Calculated densities of states near the Fermi level of crystals of space group Pmm2 that contain palladium

The values of densities of states near the Fermi level in this table are calculated, not measured. They come from r2SCAN runs in VASP for 13 crystals of space group Pmm2 that contain palladium. The geometries used here come from an earlier relaxation with PBEsol. Mean atomic masses are taken from the formulas.

\begin{tabular}{lrr}
\hline
crystal & mean atomic mass (u) & DOS within 0.2 eV of the Fermi level (states/eV per atom) \\
\hline
Ag7Pd & 108 & 0.27 \\
NiPdSiGe & 66 & 0.27 \\
ZnIn2Pd & 100 & 0.28 \\
ZnCd2Pd & 99 & 0.29 \\
Hg7Pd & 189 & 0.31 \\
ZnHg2Pd & 143 & 0.31 \\
InAu2Pd3Sn2 & 133 & 0.32 \\
CuAu2Pd3Sn2 & 127 & 0.35 \\
ZnPdPb2 & 147 & 0.35 \\
Ni3Pd3Sn2 & 92 & 0.52 \\
Fe2Ni2PdPt3 & 115 & 0.61 \\
MnCoNi5Pd & 64 & 0.82 \\
AuPd3 & 129 & 1.59 \\
\hline
\end{tabular}

The density of states near the Fermi level and the mean atomic mass show no clear relation in this table. The mean density of states near the Fermi level is 0.75 states/eV per atom for the 3 crystals that contain gold. It is 0.40 states/eV per atom for the remaining ones.